I ran SevenNet-0 calculations in SevenNet 0.13.0 for 18 point defects in crystals that contain nickel, and the table collects the resulting distance to the site's neighbours and change in volume per atom.

| crystal | crystal structure | defect | mean distance to neighbours (Å) | change in volume (%) |
|---|---|---|---|---|
| NiSi | Pnma | Ag-doped, cell of 32 atoms | 2.6199 | 2.43 |
| Co2NiSi6 | P-3m1 | Sb-doped, cell of 36 atoms | 2.4467 | 2.25 |
| Fe3Ni4Pd4Pt | Pm | 25% Ag | 2.7399 | 2.13 |
| MnNi | CsCl type | Pd-doped, cell of 32 atoms | 2.6132 | 1.65 |
| Al2NiRu | Heusler | Au-doped, cell of 32 atoms | 2.6580 | 1.57 |
| InNi3 | Cu3Au type | Pt-doped, cell of 32 atoms | 2.7061 | 1.48 |
| AlNi4As3 | P-6m2 | Hg-doped, cell of 32 atoms | 2.6441 | 1.36 |
| Ni3S4 | Fd-3m | Cr-doped, cell of 28 atoms | 2.1938 | 1.04 |
| NiPd | R-3m | 5.56% Cd | 2.7715 | 0.75 |
| Fe3NiB4 | Pm | 12.5% C | 1.6183 | 0.62 |
| Fe2Ni2PdPt3 | Cmmm | 8.33% Au | 2.6944 | 0.54 |
| V6FeNi | Pm-3 | Cr-doped, cell of 32 atoms | 2.6230 | 0.38 |
| Ni2CuAuSn4 | P2/m | Co-doped, cell of 32 atoms | 2.5925 | -0.08 |
| FeCo3Ni3Ge | P4mm | Cr-doped, cell of 32 atoms | 2.4827 | -0.30 |
| Mn2NiPdSb2 | R3m | 12.5% V, +2% biaxial strain in the (0001) plane | 2.5582 | -0.40 |
| NiPt3 | Cu3Au type | 8.33% Zn | 2.7199 | -0.87 |
| YNi4B | P6/mmm | 16.7% Sc | 2.8357 | -1.08 |
| DyNiSb | half-Heusler | 25% Hf | 2.5598 | -2.58 |

In this table I find no clear connection between the distance to the site's neighbours and the change in volume per atom. Of all the crystals in the table, Ag-doped NiSi has the largest change in volume per atom, 2.43 %. The smallest change in volume per atom, -2.58 %, belongs to DyNiSb with 25% Hf.